# Minimum direct gaps across a set of crystals that contain bromine

For this exercise we calculated the minimum direct gaps of 8 crystals that contain bromine with G0W0@PBE, using VASP 6.6.1, and collected the results in the table. The crystal structures had been relaxed with PBEsol before these calculations. The mean atomic mass is included for comparison. It is taken from the formula and does not depend on the calculations.

```
crystal               minimum direct gap (eV)  mean atomic mass (u)
LaBr3 (P6_3/m)                           5.97                  94.7
Cs2IBrO6 (Cm)                            5.20                  56.9
BaNa4S2Br2 (P4/mmm)                      3.93                  50.4
Cs2SnBr4Cl2 (I4/mmm)                     3.60                  86.1
Li2CuBr3 (P-3m1)                         3.53                  52.9
Rb2SnBr6 (Fm-3m)                         3.06                  85.5
K3BaSe2Br (P4/mmm)                       2.12                  70.4
CsSnI2Br (P4/mmm)                        0.76                 117.1
```

The minimum direct gap ranges from 0.76 eV for CsSnI2Br to 5.97 eV for LaBr3. Sorting the crystals by mean atomic mass does not bring any order into the minimum direct gap. Among the crystals that contain tin, 3 in number, the minimum direct gap averages 2.47 eV. The other crystals average 4.15 eV.